The workflow computed density of states near the Fermi level, surface energy and work function for 15 films that contain vanadium. It used r2SCAN as the method and the unnamed code as the program. The results are collected in the following table.

| crystal | crystal structure | film | DOS within 0.2 eV of the Fermi level (states/eV per atom) | surface energy (J/m²) | work function (eV) |
|---|---|---|---|---|---|
| Ta2VC3(010) | Immm | 4.4 Å | 0.405 | 1.7 | 3.432 |
| TiVC2(110) | P4/mmm | 10.5 Å | 0.445 | 1.5 | 4.062 |
| TiVSi2Ge2(110) | F222 | 4.1 Å | 0.463 | 1.3 | 4.369 |
| HfVN2(11-20) | P-6m2 | 8.9 Å | 0.474 | 2.2 | 3.926 |
| TiV2C2(11-20) | R-3m | 5.9 Å | 0.553 | 3.4 | 3.565 |
| TaNb3V2C6(100) | C2/m | 4.6 Å | 0.626 | 3.2 | 4.200 |
| VWN2(100) | Imm2 | 5.6 Å | 0.657 | 2.9 | 4.582 |
| V2AlC(10-10) | P6_3/mmc | 10.0 Å | 0.702 | 3.3 | 3.909 |
| VW3(010) | Cmmm | 11.1 Å | 0.705 | 3.4 | 4.862 |
| VCoB2(100) | I-4m2 | 4.4 Å | 0.779 | 3.9 | 4.606 |
| V2CoRuGe2(100) | Pmn2_1 | 7.6 Å | 0.849 | 1.9 | 4.674 |
| V2CoRhGe2(100) | Pmn2_1 | 5.6 Å | 0.859 | 2.0 | 4.613 |
| VRu(110) | CsCl type | 8.4 Å | 0.955 | 2.4 | 4.692 |
| VAl3(100) | I4/mmm | 3.8 Å | 1.060 | 2.1 | 4.464 |
| VCoSi(010) | Pnma | 7.0 Å | 1.101 | 3.2 | 4.785 |

For VW3(010), the work function is 4.862 eV. No other crystal in the table reaches this value. At the other end, Ta2VC3(010) has the smallest work function, 3.432 eV. The density of states near the Fermi level and the work function mostly rise together. Where the density of states near the Fermi level is higher, the work function is usually larger too. The tendency does not hold for every pair. For VAl3(100), the density of states near the Fermi level is higher than for VW3(010) (1.060 states/eV per atom and 0.705 states/eV per atom), but the work function is smaller (4.464 eV and 4.862 eV). The density of states near the Fermi level is almost equal for V2AlC(10-10) (0.702 states/eV per atom) and VW3(010) (0.705 states/eV per atom). The work function, however, is 3.909 eV for the first and 4.862 eV for the second. The 5 crystals that contain carbon have a mean work function of 3.834 eV. The other crystals have a mean work function of 4.557 eV.